### Table: minimum direct gap and effective hole mass of crystals of four elements

We ran LDA (VWN) calculations in FLEUR for 7 crystals of four elements. The table gives the resulting minimum direct gap and effective hole mass for each of them. The crystal structures had been relaxed with PBE before these calculations. Bear in mind that some of these crystals exist only on paper, and calculations like these don't show which ones can be made.

```
crystal    structure  minimum direct gap (eV)  hole mass (mₑ)
MgCd2WO6        I4/m                     1.59             3.4
Li2NbBiO6        R-3                     1.49             2.0
CaTi2SnO6     P4/mmm                     1.73             0.8
YAlInN3         P3m1                     1.87             0.7
YAlGaN3         P3m1                     1.49             0.6
La2CdP2Te      P-6m2                     1.40             0.5
SrMgTeSe         R3m                     1.59             0.4
```

Looking at the minimum direct gap column, the values range from 1.40 eV for La2CdP2Te up to 1.87 eV for YAlInN3. For these crystals, the minimum direct gap and the effective hole mass appear to be unrelated.